**Computed band gaps: crystals that contain selenium**

For 11 crystals that contain selenium, band gaps were calculated with GLLB-SC in GPAW 26.7.0 and are tabulated below. Prior to these runs, each structure was relaxed with r2SCAN+rVV10. Unlike the other columns, the mean atomic mass follows from the formula alone.

| crystal | mean atomic mass (u) | band gap (eV) |
|---|---|---|
| WSe2 (P6_3/mmc) | 114 | 1.580 |
| WMo3Se8 (Pmm2) | 92 | 1.422 |
| WMoTeSe3 (Cm) | 107 | 1.323 |
| W2TeSe3 (P3m1) | 122 | 1.272 |
| Pb2TeSe (P2_1/m) | 155 | 1.194 |
| HfSn2Se3S3 (Cm) | 83 | 1.095 |
| ZrSn2Se3S3 (Cm) | 74 | 1.063 |
| Ge2TeSe (Pmc2_1) | 88 | 1.051 |
| Pb4Se3S (Pmm2) | 137 | 0.911 |
| Bi3SbTe5Se (Cm) | 147 | 0.728 |
| Mo4Te5SeS2 (Cm) | 97 | 0.704 |

The largest band gap belongs to WSe2 (1.580 eV), the smallest to Mo4Te5SeS2 (0.704 eV). Here the band gap and the mean atomic mass are not clearly related. Averaged over the 4 crystals that contain tungsten, the band gap is 1.399 eV. For the rest it is 0.964 eV.